## Table of electron affinity, band gap and ionisation energy for films with (010) faces

For 6 films with (010) faces, we calculated the electron affinity, band gap and ionisation energy with PBE in Quantum ESPRESSO 7.5, and the results are collected below.

| crystal | crystal structure | film | electron affinity (eV) | band gap (eV) | ionisation energy (eV) |
|---|---|---|---|---|---|
| Y2Sc3N5(010) | Immm | 9.4 Å | 3.106 | 0.2 | 3.314 |
| Si7Ge(010) | Cmm2 | 19.0 Å, H-capped | 3.939 | 0.5 | 4.390 |
| YSc3Al2In3N9(010) | – | 7 Å, Al at the surface | 3.905 | 0.8 | 4.683 |
| Cd3TeSeS(010) | Cm | 8.8 Å | 4.210 | 1.4 | 5.647 |
| Ge2SiN4(010) | P2_1/m | 4.6 Å | 5.496 | 0.5 | 6.006 |
| ZnBe3O4(010) | Amm2 | 17.0 Å | 4.030 | 2.5 | 6.540 |

ZnBe3O4(010) has the largest band gap in the table, at 2.5 eV, while Y2Sc3N5(010) has the smallest band gap, at 0.2 eV. There is a general tendency here: where the band gap is larger, the ionisation energy is usually higher as well.

This does not hold for YSc3Al2In3N9(010) and Ge2SiN4(010). The band gap of YSc3Al2In3N9(010) is larger (0.8 eV against 0.5 eV), but its ionisation energy of 4.683 eV is lower than the 6.006 eV of Ge2SiN4(010). Of the crystals in the table, 3 contain nitrogen. Their mean band gap is 0.5 eV, while that of the others is 1.5 eV.